For 10 crystals of space group I4/mmm, the mean nearest-neighbour distance and formation energy were calculated with r2SCAN using VASP 6.6.1, and the results are collected in the table below. The mean atomic mass is determined by the formula and does not depend on the calculations.

```
crystal        mean nearest-neighbour distance (Å)  mean atomic mass (u)  formation energy (eV/atom)
Ta2Ag3                                      2.8399                   137                       0.339
HgSn2Te2Se                                  2.8295                   129                      -0.209
TaGe2                                       2.7649                   109                      -0.143
SrCd2Ge2                                    2.8219                    92                      -0.359
VPb2O4                                      2.1227                    76                      -1.821
Ba4ZnCu2HgO8                                2.1105                    67                      -1.926
TiGa2                                       2.7587                    62                      -0.220
Sr4TaNbAl2O12                               2.0834                    44                      -3.319
Ti2NiSi6                                    2.4343                    36                      -0.362
Ca4CCl4                                     2.7256                    35                      -1.768
```

On the whole, the formation energy is higher where the mean nearest-neighbour distance is larger. Compare HgSn2Te2Se with TaGe2: HgSn2Te2Se has the larger mean nearest-neighbour distance (2.8295 Å against 2.7649 Å) but the lower formation energy (-0.209 eV/atom against -0.143 eV/atom). At the top of the range for mean nearest-neighbour distance is Ta2Ag3, with 2.8399 Å. At the bottom is Sr4TaNbAl2O12, with 2.0834 Å.